# The change in volume per atom and distance to the site's neighbours of point defects in crystals that contain tellurium

The change in volume per atom and distance to the site's neighbours of 12 point defects in crystals that contain tellurium are given in the table below. None of these values is measured: each was calculated with SevenNet-l3i5 in SevenNet.

```
crystal     crystal structure                                                               defect  change in volume (%)  mean distance to neighbours (Å)
Mg4TeSe3                  R3m   As-doped, −3% biaxial strain in the (0001) plane, cell of 32 atoms                  0.09                            2.483
Cu3TeS3Cl                 R3m  O-doped, +0.8% biaxial strain in the (0001) plane, cell of 32 atoms                 -2.57                            1.985
MgCd2Te3                 P3m1                                           Sb-doped, cell of 24 atoms                  0.19                            2.799
ScTe                 P6_3/mmc                                                             6.25% Cl                 -0.52                            3.103
Zr5Te4                   I4/m                                                               10% Ta                 -0.99                            3.116
Cr5Te8                  P-3m1                                                                20% V                 -1.02                            2.809
Zn2TeS                    R3m                                           Se-doped, cell of 28 atoms                  0.86                            2.556
Zn2CdTe3               P6_3mc                                           Cu-doped, cell of 36 atoms                 -0.61                            2.623
GaTlTe2                I4/mcm                                           Cd-doped, cell of 32 atoms                  0.75                            2.869
Ga2Ag2TeS3                 C2                                           As-doped, cell of 32 atoms                  0.71                            2.470
InPbTe2                  R-3m                                           Sn-doped, cell of 28 atoms                  0.59                            3.189
Zn2AlCuTe4              I-42m                                           In-doped, cell of 40 atoms                  1.08                            2.827
```

Looking at the distance to the site's neighbours, the two ends of the range are Sn-doped InPbTe2 at 3.189 Å and O-doped Cu3TeS3Cl at 1.985 Å. No clear trend links the distance to the site's neighbours to the change in volume per atom in this set of results.